Calculated surface energy and mean nearest-neighbour distance of films that contain aluminium

The table below gives surface energy and mean nearest-neighbour distance for 7 films that contain aluminium. All values were obtained from SevenNet-0 calculations carried out in SevenNet.

| crystal | crystal structure | film | surface energy (J/m²) | mean nearest-neighbour distance (Å) |
|---|---|---|---|---|
| Al2InBSb4(11-20) | R3m | 6.3 Å | 0.2 | 2.48 |
| AlGaInAs3(11-20) | P3m1 | 4.1 Å | 0.4 | 2.48 |
| LaAl2Pb2(10-11) | P-3m1 | 3.6 Å | 0.6 | 2.91 |
| Al2GaInP4(11-20) | P3m1 | 5.9 Å | 0.6 | 2.37 |
| AlCuPt(010) | Ima2 | 9.8 Å | 1.2 | 2.43 |
| AlGaIn2N4(11-20) | P3m1 | 5.1 Å | 1.3 | 1.95 |
| KAlMo2O8(10-10) | P-3m1 | 4.9 Å | 1.7 | 1.84 |

A larger mean nearest-neighbour distance is mostly accompanied by a lower surface energy in this set, though not in every case. LaAl2Pb2(10-11) runs against this trend. Its mean nearest-neighbour distance is larger than that of Al2InBSb4(11-20) (2.91 Å against 2.48 Å), yet its surface energy is higher (0.6 J/m² against 0.2 J/m²). The 4 crystals that contain indium have a mean surface energy of 0.6 J/m², the others one of 1.2 J/m².